Below, 12 crystals of space group Immm are compared by their formation energy, Young's modulus, density of states near the Fermi level and volume per atom. Every entry is a calculated result, obtained with HSE06 in the unnamed plane-wave code.

```
crystal   formation energy (eV/atom)  Young's modulus (GPa)  DOS within 0.2 eV of the Fermi level (states/eV per atom)  volume per atom (Å³)
Ti2VC3                       -0.8783                    542                                                        0.2                   9.5
HfTi2C3                      -0.9777                    473                                                        0.1                  10.9
Nb2CoSi2                     -0.6657                    360                                                        0.4                  13.8
Nb2NiSi2                     -0.8268                    344                                                        0.2                  14.0
VPt2                         -0.6433                    320                                                        0.5                  14.2
VMo3                         -0.1219                    309                                                        0.4                  14.8
NbMo3                        -0.1005                    300                                                        0.4                  15.9
Nb2PtSi2                     -0.8641                    299                                                        0.3                  15.1
Nb2CuSi2                     -0.5792                    285                                                        0.4                  14.5
Sr2MnO3                      -2.4226                    156                                                        0.1                  14.7
Y2TaP3O                      -1.5105                    150                                                        0.0                  19.7
Y2TaAs3O                     -1.4250                    129                                                        0.1                  21.1
```

Crystals with a higher Young's modulus tend to have a smaller volume per atom. The tendency does not hold for NbMo3 and Sr2MnO3. Of the two, NbMo3 has the higher Young's modulus, at 300 GPa compared with 156 GPa. Its volume per atom, however, is larger: 15.9 Å³ compared with 14.7 Å³. VMo3 and Nb2CuSi2 form a second exception. VMo3 has the higher Young's modulus of the two, at 309 GPa against 285 GPa. Its volume per atom, however, is larger than that of Nb2CuSi2, at 14.8 Å³ against 14.5 Å³. The Young's modulus ranges from 129 GPa for Y2TaAs3O to 542 GPa for Ti2VC3. A mean Young's modulus of 145 GPa is found for the 3 crystals that contain oxygen. The rest of the table gives a mean of 359 GPa.